The table lists minimum optical phonon frequency and mean nearest-neighbour distance for 11 crystals of space group P4mm, calculated at the PET-OMat-S level with UPET 0.3.1.

| crystal | min. optical phonon at Γ (cm⁻¹) | mean nearest-neighbour distance (Å) |
|---|---|---|
| K2Mg2BiSb | 61 | 3.210 |
| MgIn2Si2 | −28 | 2.714 |
| NbAlRhMo | 75 | 2.697 |
| CuPtMo2 | −45 | 2.648 |
| TiCuPtW | 106 | 2.642 |
| Al3CuPtRh | 77 | 2.612 |
| NiPtSi2 | 119 | 2.375 |
| Hf3Nb3CN5 | 37 | 2.208 |
| Sr2VGaN4 | −218 | 2.056 |
| AlGaInN3 | 67 | 2.014 |
| YScAl2N4 | −237 | 1.998 |

In this set, mean nearest-neighbour distances and minimum optical phonon frequencies vary without any clear connection. The mean minimum optical phonon frequency is −88 cm⁻¹ for the 4 crystals that contain nitrogen and 52 cm⁻¹ for all others. The mean nearest-neighbour distance barely separates AlGaInN3 (2.014 Å) from YScAl2N4 (1.998 Å). The minimum optical phonon frequency does: 67 cm⁻¹ against −237 cm⁻¹. Where the phonon table shows a negative frequency, the frequency is imaginary. This indicates that the crystal is not stable in the listed structure.